This entry recorded the outward shift of the neighbours and gap between filled and empty levels of 13 point defects in crystals that contain tungsten. All values were calculated at the GFN1-xTB level with tblite 0.8.0.

| crystal | crystal structure | defect | mean outward shift of neighbours (Å) | gap between filled and empty levels (eV) |
|---|---|---|---|---|
| WSe2 | P6_3/mmc | W vacancy, −4.5% biaxial strain in the (0001) plane, cell of 23 atoms | -0.17 | 0.000 |
| WMoS4 | P-3m1 | S vacancy (site 3 of 4), cell of 47 atoms | -0.09 | 0.109 |
| WMoSe4 | P-6m2 | Se vacancy (next to 3 W), −1.6% biaxial strain in the (0001) plane, cell of 23 atoms | -0.07 | 0.251 |
| WMoSe3S | P3m1 | Se vacancy (site 2 of 3), cell of 23 atoms | -0.07 | 0.168 |
| W4SeS7 | – | S vacancy (site 1 of 3), sheet, cell of 35 atoms | -0.07 | 1.400 |
| W4Se3S5 | Pm | W vacancy (site 2 of 4), cell of 23 atoms | -0.03 | 0.045 |
| W2Mo2SeS7 | Pm | S-on-Mo antisite (next to 6 S), cell of 24 atoms | -0.02 | 0.239 |
| WSeS | Pm | W vacancy (site 2 of 4), cell of 23 atoms | -0.01 | 0.111 |
| W2MoSeS5 | – | S-on-W antisite (next to 5 S and 1 Se), sheet, cell of 27 atoms | -0.01 | 0.525 |
| W4Se5S3 | Cm | S-on-W antisite (site 4 of 4), cell of 24 atoms | 0.00 | 0.066 |
| W2SeS3 | Pmn2_1 | W vacancy (next to 3 S and 3 Se), cell of 23 atoms | 0.01 | 0.000 |
| W3MoS8 | P-6m2 | Mo-on-W antisite (site 1 of 2), cell of 48 atoms | 0.02 | 0.925 |
| W3MoSe8 | P-6m2 | Se-on-W antisite (site 1 of 2), cell of 36 atoms | 0.07 | 0.000 |

No crystal in the table exceeded the Se-on-W antisite in W3MoSe8 in outward shift of the neighbours, which came to 0.07 Å, and none fell below the W vacancy in WSe2, at -0.17 Å. No clear relation between the gap between filled and empty levels and the outward shift of the neighbours appeared in this table.